## Films that contain nickel: work function and mean nearest-neighbour distance

The table lists 14 films that contain nickel together with their work function and mean nearest-neighbour distance, calculated with vdW-DF-C09 in SIESTA.

| crystal | crystal structure | film | work function (eV) | mean nearest-neighbour distance (Å) |
|---|---|---|---|---|
| NiS(10-10) | NiAs type | 5.9 Å | 5.3 | 2.293 |
| NiAs(11-20) | NiAs type | 5.4 Å | 4.8 | 2.340 |
| Ga4Ni3(001) | C2/m | 9.3 Å | 4.3 | 2.392 |
| BaNi2P2(100) | I4/mmm | 5.9 Å | 3.0 | 2.423 |
| ZnAlNiSn(10-10) | – | 7 Å, Al at the surface | 4.1 | 2.452 |
| ZnNiGeSn(10-10) | – | 7 Å, Ge at the surface | 4.4 | 2.459 |
| Ni2Cu5(100) | C2/m | 12.4 Å | 4.6 | 2.461 |
| Ni2Cu3(001) | Immm | 12.4 Å | 4.8 | 2.461 |
| Ni2Cu2Ag(001) | – | 12 Å, Ag at the surface | 4.5 | 2.461 |
| Ni2Cu2Au(001) | – | 12 Å, Au at the surface | 5.2 | 2.467 |
| Ni2Cu2Rh(001) | – | 12 Å, Rh at the surface | 5.0 | 2.473 |
| Ni2Pt(100) | Immm | 5.3 Å | 4.6 | 2.475 |
| ZnNiSn2(10-10) | – | 7 Å, Sn at the surface | 4.1 | 2.520 |
| In2Ni3Bi2(001) | C2/m | 5.1 Å | 4.1 | 2.549 |

Within this table, the mean nearest-neighbour distance and the work function show no clear relation. The largest mean nearest-neighbour distance in the table belongs to In2Ni3Bi2(001), with 2.549 Å, and the smallest to NiS(10-10), with 2.293 Å.